For this comparison I took 6 sheets that contain sulfur and calculated their effective electron mass and minimum direct gap with rev-vdW-DF2, using CP2K 2026.2. Before these calculations, I had relaxed the crystal structures with PBE+D3(BJ).

| crystal | form | electron mass (mₑ) | minimum direct gap (eV) |
|---|---|---|---|
| PtS2 | 5 layers | 0.36 | 0.909 |
| ZrSeS | 5 layers | 0.42 | 1.085 |
| Hf2TiS6 | single layer | 0.49 | 0.586 |
| WS2 | 4 layers | 0.55 | 1.873 |
| WSeS | 2 layers | 0.61 | 1.189 |
| W2MoSe3S3 | 2 layers | 0.80 | 1.403 |

The minimum direct gaps range from 0.586 eV for Hf2TiS6 up to 1.873 eV for WS2. The minimum direct gap and the effective electron mass largely move in step: the larger the one, the larger the other, as a rule. The rule does not hold for PtS2 compared with Hf2TiS6. Its minimum direct gap is larger (0.909 eV versus 0.586 eV), but its effective electron mass is smaller (0.36 mₑ versus 0.49 mₑ). The 3 crystals that contain tungsten average 1.488 eV in minimum direct gap. The remaining ones average 0.860 eV.